For 9 crystals of space group Imm2 that contain sulfur we give the formation energy, density of states near the Fermi level and volume per atom. All values were computed with PBE using VASP 6.6.1.

| crystal | formation energy (eV/atom) | DOS within 0.2 eV of the Fermi level (states/eV per atom) | volume per atom (Å³) |
|---|---|---|---|
| In2GeTe2S2 | -0.18 | 0.278 | 26.8 |
| SnBi2Se2S | -0.22 | 0.470 | 27.5 |
| NaGaCuS3 | -0.29 | 0.439 | 18.7 |
| LiInCuS3 | -0.36 | 0.415 | 19.3 |
| KInCuS3 | -0.36 | 0.384 | 22.2 |
| NaInCuS3 | -0.37 | 0.424 | 20.3 |
| Nb2CS | -0.69 | 0.217 | 13.5 |
| TiTaS2 | -1.12 | 0.570 | 15.2 |
| Sr2OsS2O2 | -1.48 | 0.370 | 18.7 |

Where the formation energy is higher, the volume per atom is mostly larger too. Compare NaGaCuS3 with NaInCuS3: the formation energy is -0.29 eV/atom and -0.37 eV/atom respectively, so NaGaCuS3 has the higher formation energy, yet its volume per atom is smaller (18.7 Å³ against 20.3 Å³). Crystals that contain indium (4 of them) have an average formation energy of -0.32 eV/atom, and the others one of -0.76 eV/atom. The highest formation energy belongs to In2GeTe2S2 (-0.18 eV/atom) and the lowest to Sr2OsS2O2 (-1.48 eV/atom). Bear in mind that PBE usually overestimates volumes slightly, and the densities are correspondingly a little low. Calculations of this sort leave open whether all these crystals can be made. Some have so far existed only on paper.